For 7 films with (11-20) faces, the table reports the density of states near the Fermi level and surface energy as calculated with PBE in VASP.

| crystal | crystal structure | film | DOS within 0.2 eV of the Fermi level (states/eV per atom) | surface energy (J/m²) |
|---|---|---|---|---|
| Zr2CN(11-20) | R-3m | 9.9 Å | 0.41 | 2.96 |
| In2SbP(11-20) | R-3m | 6.0 Å | 0.68 | 0.48 |
| Ba2ScAsC(11-20) | P-6m2 | 4.2 Å | 0.74 | 0.32 |
| Ti2O(11-20) | CdI2 type | 8.9 Å | 0.80 | 2.13 |
| TiAs(11-20) | P6_3/mmc | 9.1 Å | 0.80 | 1.37 |
| MnFeSe2(11-20) | P-3m1 | 7.6 Å | 0.95 | 0.59 |
| CoNiPt(11-20) | P3m1 | 5.3 Å | 1.29 | 1.96 |

At 1.29 states/eV per atom, the density of states near the Fermi level of CoNiPt(11-20) is the highest in the table. The lowest density of states near the Fermi level belongs to Zr2CN(11-20), with 0.41 states/eV per atom. The table reveals no clear link between the density of states near the Fermi level and the surface energy.